In this exercise we examine 9 crystals that contain phosphorus. The table reports their density and transverse speed of sound, each calculated with PBE as implemented in VASP 6.6.1.

| crystal | structure | density (g/cm³) | transverse speed of sound (km/s) |
|---|---|---|---|
| AlB3P4 | P-43m | 2.730 | 6.12 |
| Al4AsP3 | P-43m | 2.663 | 4.12 |
| Si3P4 | P6_3 | 2.276 | 3.85 |
| AlGa3P4 | P-4m2 | 3.583 | 3.75 |
| Al3Ga2InP6 | Cm | 3.326 | 3.69 |
| Al2InP3 | P3m1 | 3.205 | 3.56 |
| Al3InSbAs2P | Pmm2 | 4.012 | 2.92 |
| Al3InSb2P2 | Pmm2 | 3.923 | 2.89 |
| AlInSbP | Pm | 4.363 | 2.56 |

- In most cases, the crystals whose transverse speed of sound is higher are those whose density is lower.
- The tendency does not hold in every case. Compare AlB3P4 and Si3P4: the former has the higher transverse speed of sound (6.12 km/s against 3.85 km/s), but its density is higher (2.730 g/cm³ against 2.276 g/cm³).
- Among these crystals, AlInSbP has the highest density and Si3P4 the lowest.
- The 3 crystals that contain antimony have a mean density of 4.099 g/cm³, the others one of 2.964 g/cm³.

Volumes calculated with PBE tend to be slightly larger than measured ones, so the densities are slightly too low.